This table covers 6 crystals of space group Cc. The columns give lattice parameter a, formation energy and refractive index, calculated with PBEsol using the unnamed code.

| crystal | a (Å) | formation energy (eV/atom) | long-wavelength refractive index |
|---|---|---|---|
| HfSi3Ge2N8 | 8.0572 | -0.86 | 2.24 |
| Si3Ge3N8 | 8.0190 | -0.68 | 2.17 |
| ThPbI5Br | 7.5230 | -1.23 | 2.35 |
| ZrSi3Ge2N8 | 8.0596 | -0.84 | 2.27 |
| Si3Ge2SnN8 | 8.1189 | -0.59 | 2.21 |
| ThPbI2Br4 | 7.3277 | -1.42 | 2.20 |

As a tendency, a higher formation energy goes with a larger lattice parameter a. One exception involves Si3Ge3N8 and HfSi3Ge2N8. Of the two, Si3Ge3N8 has the higher formation energy, -0.68 eV/atom to -0.86 eV/atom. Its lattice parameter a, at 8.0190 Å, is smaller than the 8.0572 Å of HfSi3Ge2N8. The highest formation energy belongs to Si3Ge2SnN8. The lowest belongs to ThPbI2Br4.